For 7 crystals of two elements, the table gives net spin moment per atom and degree of spin polarisation near the Fermi level. The values come from LDA (VWN) calculations run in FLEUR. Geometries come from a prior relaxation with LDA.

```
crystal  structure  net moment per atom (μB)  degree of spin polarisation (%)
Fe3Co         Cmmm                       2.0                                5
Co2B        I4/mcm                       0.5                               47
FeCo     CsCl type                       2.2                               64
DyY        WC type                       2.3                               76
DyY           R-3m                       2.4                               78
FeNi     CsCl type                       1.6                               80
FePd     CsCl type                       1.6                               85
```

FePd and Fe3Co mark the two ends of the range in degree of spin polarisation near the Fermi level, with 85 % and 5 %. No clear trend links net spin moment per atom to degree of spin polarisation near the Fermi level in this set. A mean degree of spin polarisation near the Fermi level of 39 % holds for the 3 crystals that contain cobalt, against 80 % for the rest.